**Crystals of space group Pm-3m: band gaps**

What follows is a table of band gaps for 8 crystals of space group Pm-3m, computed with HSE06 in VASP 6.6.1. Structures came from an earlier relaxation with PBEsol. Mean atomic masses are taken from the formulas rather than calculated.

```
crystal	band gap (eV)	mean atomic mass (u)
Al3NiN	0.00	30.7
Ti3AlN	0.00	36.9
Ba3PbO	0.00	127.0
Sc3SnB	0.00	52.9
Mg8Ge3Sn	0.24	44.3
Mg8Si3Ge	0.43	29.3
GaAl3N4	3.30	25.8
Mg3ZnO4	4.14	25.3
```

Crystals with a higher mean atomic mass mostly have a smaller band gap, though not in every case. Against the tendency, Mg8Ge3Sn and Al3NiN stand the other way round in band gap: Mg8Ge3Sn has the higher mean atomic mass (44.3 u vs. 30.7 u), but a band gap of 0.24 eV, which is larger than 0.00 eV.